For 14 crystals of space group P4/nmm, the maximum zone-centre phonon frequency without LO shift and effective electron mass given here were computed at the r2SCAN level using VASP 6.6.1.

| crystal | max. phonon at Γ, no LO shift (cm⁻¹) | electron mass (mₑ) |
|---|---|---|
| LaCuSO | 470.2 | 0.61 |
| LaCuSeO | 445.3 | 0.57 |
| LaCuTeO | 410.6 | 0.44 |
| KMgP | 348.6 | 0.24 |
| MgCuP | 346.0 | 0.47 |
| SrClF | 315.3 | 0.55 |
| KMgAs | 301.6 | 0.18 |
| PbClF | 294.9 | 0.44 |
| BaClF | 285.9 | 0.55 |
| RbMgSb | 261.8 | 0.29 |
| CsMgSb | 256.1 | 0.31 |
| KCdP | 254.4 | 0.15 |
| KMgBi | 252.5 | 0.10 |
| CsCdP | 244.4 | 0.27 |

The largest effective electron mass in the table belongs to LaCuSO (0.61 mₑ), and the smallest to KMgBi (0.10 mₑ). The effective electron masses and maximum zone-centre phonon frequencies without LO shift broadly follow each other: where the effective electron mass is larger, the maximum zone-centre phonon frequency without LO shift is mostly higher too. A case that does not fit is the comparison of BaClF (effective electron mass 0.55 mₑ, maximum zone-centre phonon frequency without LO shift 285.9 cm⁻¹) with KMgP (effective electron mass 0.24 mₑ, maximum zone-centre phonon frequency without LO shift 348.6 cm⁻¹), where the larger effective electron mass is accompanied by a lower maximum zone-centre phonon frequency without LO shift. A further exception is CsMgSb compared with KMgAs: the effective electron mass of CsMgSb is larger (0.31 mₑ against 0.18 mₑ), yet its maximum zone-centre phonon frequency without LO shift is lower (256.1 cm⁻¹ against 301.6 cm⁻¹).